## Work function and surface energy of films with (111) faces

This table lists work function and surface energy for 13 films with (111) faces, all calculated with PBE in GPAW 26.7.0.

\begin{tabular}{lrrrr}
\hline
crystal & crystal structure & film & work function (eV) & surface energy (J/m²) \\
\hline
K2WCl6(111) & Fm-3m & 17.3 Å & 4.2 & 0.058 \\
MgCd3(111) & Cu3Au type & 7.7 Å & 3.9 & 0.450 \\
Al3Ni(111) & Cu3Au type & 13.3 Å & 4.0 & 0.606 \\
Rh(111) & fcc & 6.5 Å & 5.0 & 1.986 \\
Ti(111) & fcc & 19.0 Å & 4.5 & 1.839 \\
Sr3Ca(111) & Cu3Au type & 3.4 Å & 2.7 & 0.378 \\
Cu(111) & fcc & 12.6 Å & 4.8 & 1.267 \\
Co(111) & fcc & 8.1 Å & 5.0 & 2.059 \\
LaSn3(111) & Cu3Au type & 11.1 Å & 3.6 & 0.470 \\
LuGa3(111) & Cu3Au type & 7.3 Å & 4.1 & 0.955 \\
HfIr3(111) & Cu3Au type & 6.9 Å & 4.9 & 2.462 \\
LaIn3(111) & Cu3Au type & 8.3 Å & 3.6 & 0.716 \\
Al3Ag(111) & Cu3Au type & 18.8 Å & 4.1 & 0.591 \\
\hline
\end{tabular}

In most cases, a crystal with a higher surface energy also has a larger work function. It doesn't hold for LaIn3(111) compared with K2WCl6(111). Its surface energy is higher (0.716 J/m² against 0.058 J/m²), yet its work function, at 3.6 eV, is smaller than that of K2WCl6(111), at 4.2 eV.